Table of calculated maximum gap near the Fermi level, change in volume per atom and substitution energy: carbon-doped crystals

Below are 14 carbon-doped crystals, each with its maximum gap near the Fermi level, change in volume per atom and substitution energy as calculated with PBEsol in the unnamed code.

```
crystal     crystal structure                     defect  max. gap near the Fermi level (eV)  change in volume (%)  substitution energy (eV)
SiO2                 P4_2/mnm  C-doped, cell of 48 atoms                                2.77                  1.28                      8.64
Ga3AlN4                  P3m1  C-doped, cell of 32 atoms                                1.90                  0.67                      3.56
Al3GaIn2N6                 Cm  C-doped, cell of 36 atoms                                1.27                  0.89                      4.37
Sc3Ga2InN6                 Cm  C-doped, cell of 24 atoms                                0.99                  1.02                      3.89
YAl3In2N6                P3m1  C-doped, cell of 48 atoms                                0.90                  0.52                      4.11
InAlN2                     Cm  C-doped, cell of 32 atoms                                0.71                  0.76                      3.74
Sc2GaIn2N5                R3m  C-doped, cell of 40 atoms                                0.68                  0.57                      3.59
ScAlN2                   C2/m  C-doped, cell of 48 atoms                                0.55                  0.51                      4.24
Sc4InN5                  C2/m  C-doped, cell of 30 atoms                                0.42                  0.74                      4.07
SiGe                     R-3m  C-doped, cell of 28 atoms                                0.39                 -4.50                      1.44
Sc5InN6                  C2/m  C-doped, cell of 24 atoms                                0.36                  0.90                      3.85
CuSbS2                   Pnma  C-doped, cell of 32 atoms                                0.36                 -2.12                      4.17
Sn3N4                    P31c  C-doped, cell of 28 atoms                                0.33                  0.51                      2.98
Al3BAs4                  P3m1  C-doped, cell of 32 atoms                                0.29                 -4.77                      1.07
```

- Where the maximum gap near the Fermi level is larger, the change in volume per atom is mostly larger too.
- Counter to this tendency, the change in volume per atom of C-doped YAl3In2N6 (0.52 %) is smaller than that of C-doped Sc5InN6 (0.90 %), even though the maximum gap near the Fermi level of C-doped YAl3In2N6 is larger (0.90 eV vs 0.36 eV).
- C-doped SiO2 has the largest maximum gap near the Fermi level in the table, at 2.77 eV, and C-doped Al3BAs4 the smallest, at 0.29 eV.

Defect energies here are for neutral defects, with the pure elements as the reference for added or removed atoms.